For 15 crystals that contain scandium, the density of states near the Fermi level, band gap and formation energy were calculated with PBE using SIESTA 5.4.2. The results are collected in the following table. The column for mean atomic mass requires no calculation of the kind described above. It is determined by the formula. As a rule, PBE underestimates band gaps in comparison with measurement. These results do not indicate whether every crystal listed can be prepared, and some are purely hypothetical.

```json
[
  {"crystal": "ScBN2 (Pmmn)", "mean atomic mass (u)": 20.9, "DOS within 0.2 eV of the Fermi level (states/eV per atom)": 0.1, "band gap (eV)": 0.0, "formation energy (eV/atom)": -1.07},
  {"crystal": "ScHF (half-Heusler)", "mean atomic mass (u)": 21.7, "DOS within 0.2 eV of the Fermi level (states/eV per atom)": 0.6, "band gap (eV)": 0.0, "formation energy (eV/atom)": -1.91},
  {"crystal": "Sc2VN3 (P-3m1)", "mean atomic mass (u)": 30.5, "DOS within 0.2 eV of the Fermi level (states/eV per atom)": 0.3, "band gap (eV)": 0.0, "formation energy (eV/atom)": -1.85},
  {"crystal": "Sr2ScVO6 (P4/mmm)", "mean atomic mass (u)": 36.7, "DOS within 0.2 eV of the Fermi level (states/eV per atom)": 0.1, "band gap (eV)": 0.0, "formation energy (eV/atom)": -3.03},
  {"crystal": "ScSbO4 (P-4m2)", "mean atomic mass (u)": 38.5, "DOS within 0.2 eV of the Fermi level (states/eV per atom)": 0.0, "band gap (eV)": 0.0, "formation energy (eV/atom)": -2.08},
  {"crystal": "ScAlIn2O6 (P4/mmm)", "mean atomic mass (u)": 39.8, "DOS within 0.2 eV of the Fermi level (states/eV per atom)": 0.4, "band gap (eV)": 0.0, "formation energy (eV/atom)": -1.85},
  {"crystal": "YSc3N (Pm-3m)", "mean atomic mass (u)": 47.6, "DOS within 0.2 eV of the Fermi level (states/eV per atom)": 1.7, "band gap (eV)": 0.0, "formation energy (eV/atom)": -0.64},
  {"crystal": "ScNbSi2 (Amm2)", "mean atomic mass (u)": 48.5, "DOS within 0.2 eV of the Fermi level (states/eV per atom)": 0.7, "band gap (eV)": 0.0, "formation energy (eV/atom)": -0.41},
  {"crystal": "Sc3InN (Pm-3m)", "mean atomic mass (u)": 52.7, "DOS within 0.2 eV of the Fermi level (states/eV per atom)": 0.5, "band gap (eV)": 0.0, "formation energy (eV/atom)": -1.24},
  {"crystal": "YSc2Al2As5 (R3m)", "mean atomic mass (u)": 60.7, "DOS within 0.2 eV of the Fermi level (states/eV per atom)": 0.2, "band gap (eV)": 0.0, "formation energy (eV/atom)": -0.90},
  {"crystal": "ScNbGa2 (P4/mmm)", "mean atomic mass (u)": 69.3, "DOS within 0.2 eV of the Fermi level (states/eV per atom)": 0.7, "band gap (eV)": 0.0, "formation energy (eV/atom)": -0.39},
  {"crystal": "LaScSi (I4/mmm)", "mean atomic mass (u)": 70.7, "DOS within 0.2 eV of the Fermi level (states/eV per atom)": 1.3, "band gap (eV)": 0.0, "formation energy (eV/atom)": -0.63},
  {"crystal": "Sc2Pd3Ru3C2 (P-4m2)", "mean atomic mass (u)": 73.6, "DOS within 0.2 eV of the Fermi level (states/eV per atom)": 0.6, "band gap (eV)": 0.0, "formation energy (eV/atom)": -0.28},
  {"crystal": "YSc2InAs4 (I4/mmm)", "mean atomic mass (u)": 74.2, "DOS within 0.2 eV of the Fermi level (states/eV per atom)": 0.2, "band gap (eV)": 0.0, "formation energy (eV/atom)": -1.01},
  {"crystal": "La3ScIn2 (P-3m1)", "mean atomic mass (u)": 115.2, "DOS within 0.2 eV of the Fermi level (states/eV per atom)": 1.5, "band gap (eV)": 0.0, "formation energy (eV/atom)": -0.32}
]
```

Of the crystals in the table, Sc2Pd3Ru3C2 has the highest formation energy (-0.28 eV/atom) and Sr2ScVO6 the lowest (-3.03 eV/atom). Crystals with a higher mean atomic mass tend to have a higher formation energy as well. Comparing ScSbO4 with ScBN2 gives a counterexample. The mean atomic mass is higher for ScSbO4 (38.5 u against 20.9 u), while the formation energy is lower (-2.08 eV/atom against -1.07 eV/atom). The 3 crystals that contain oxygen have a mean formation energy of -2.32 eV/atom, the remaining ones a mean of -0.89 eV/atom.